## Calculated ionisation energy and band gap for films that contain tellurium

Listed are 11 films that contain tellurium with their ionisation energy and band gap, as calculated with r2SCAN in VASP. All structures had been relaxed with PBEsol before these calculations.

```
crystal            crystal structure                     film  ionisation energy (eV)  band gap (eV)
MgHgTeSe(11-20)                  R3m                   11.1 Å                     5.6          1.319
Te2Se(100)                        C2                   10.8 Å                     4.9          0.753
GeSnTeS(11-20)                   R3m                    4.2 Å                     5.0          1.246
GeSn4Te5(11-20)                 R-3m                    4.4 Å                     4.5          0.740
Pb2TeSe(11-20)                  R-3m                    8.9 Å                     4.9          1.197
Sn4Pb2Te3Se3(110)               P2/m                    3.8 Å                     4.6          0.522
BaAl2Te4(100)                   I422                   16.9 Å                     5.6          2.074
Mg2ZnHg2Te5(010)                  Cm                    6.8 Å                     5.5          1.818
Te8Se(100)                        C2                   14.8 Å                     4.8          0.657
Rh4SbAs3Te4(001)                   –  12 Å, Sb at the surface                     4.9          0.306
GeSn2Te2S(11-20)                P3m1                    4.2 Å                     4.9          1.194
```

Where the ionisation energy is higher, the band gap is mostly larger as well. Against this tendency, Rh4SbAs3Te4(001) has a higher ionisation energy than GeSn4Te5(11-20) (4.9 eV against 4.5 eV) and still a smaller band gap (0.306 eV against 0.740 eV). Averaged over the 4 crystals that contain tin, the ionisation energy is 4.8 eV. For the rest it is 5.2 eV.